For 14 crystals of four elements, the volume per atom, maximum atomic spin moment and formation energy were computed with PBEsol using VASP 6.6.1, and the results are collected in the following table. Mean atomic masses were derived from the formulas and are not outputs of the calculations.

```
crystal,structure,volume per atom (Å³),max. spin moment of an atom (μB),formation energy (eV/atom),mean atomic mass (u)
Zn4CdFeAu2,R-3m,15.005,2.411,-0.03,103.0
MnGa3Co3Pb,R3,13.802,3.116,-0.01,81.0
Fe5Co3NiPt,Amm2,11.317,2.625,-0.01,71.0
ZnFeCuMo,P4mm,12.823,2.435,0.15,70.2
HfVCoSi2,I-4m2,14.133,0.831,-0.56,68.9
Co3PtSiS2,R-3m,13.052,0.690,-0.15,66.3
AlFe2Co4Ge,P4/nmm,11.214,2.784,-0.28,55.9
VCdSeO2,P4/mmm,14.620,0.792,-1.36,54.9
ZrFe2PbO6,R3,11.713,3.658,-1.86,50.6
TiZnAg2O4,P-3m1,12.226,0.424,-1.37,49.1
Y2AlNiO6,R-3,10.192,0.740,-2.80,35.9
VGaCu4O8,I-4m2,10.848,0.421,-1.22,35.9
SrCaMn2O5,Pmmm,11.796,3.170,-2.31,35.3
Li7Mn4RhO12,C2,8.588,3.503,-1.88,23.5
```

The mean atomic masses roughly follow the volumes per atom, with the higher mean atomic masses found mostly among the crystals of larger volume per atom. Compare VCdSeO2 and Fe5Co3NiPt: the volume per atom is larger for VCdSeO2 (14.620 Å³ against 11.317 Å³), whereas the mean atomic mass of VCdSeO2 is lower (54.9 u against 71.0 u). This does not follow the tendency. The volumes per atom range from 8.588 Å³ for Li7Mn4RhO12 to 15.005 Å³ for Zn4CdFeAu2. For the subset of 7 crystals that contain oxygen, the average volume per atom amounts to 11.426 Å³, whereas the other crystals average 13.049 Å³.